Table of minimum direct gaps: crystals of space group I4/mmm

For 12 crystals of space group I4/mmm, FLEUR calculations at the PBEsol level give the minimum direct gaps shown below. The geometries come from an earlier relaxation with PBE. The column of mean atomic mass follows directly from each formula.

| crystal | mean atomic mass (u) | minimum direct gap (eV) |
|---|---|---|
| Na4LiF5 | 19 | 5.98 |
| BaO2 | 56 | 2.18 |
| Y2TeO2 | 67 | 2.15 |
| Cs2HgO2 | 100 | 2.08 |
| BaLi2Se2 | 62 | 1.65 |
| LiAgO | 44 | 1.63 |
| Na4MgTe2Cl2 | 49 | 1.37 |
| Sr4Bi2O | 112 | 0.88 |
| BaAg2Se2 | 102 | 0.59 |
| Sc2InN3 | 41 | 0.52 |
| Sc2AlN3 | 26 | 0.35 |
| Sc3AlN4 | 27 | 0.32 |

In this table, minimum direct gap and mean atomic mass show no clear relation. Mean minimum direct gap: 3.09 eV for the 3 crystals that contain lithium, 1.16 eV for the rest. The largest minimum direct gap belongs to Na4LiF5 (5.98 eV), the smallest to Sc3AlN4 (0.32 eV).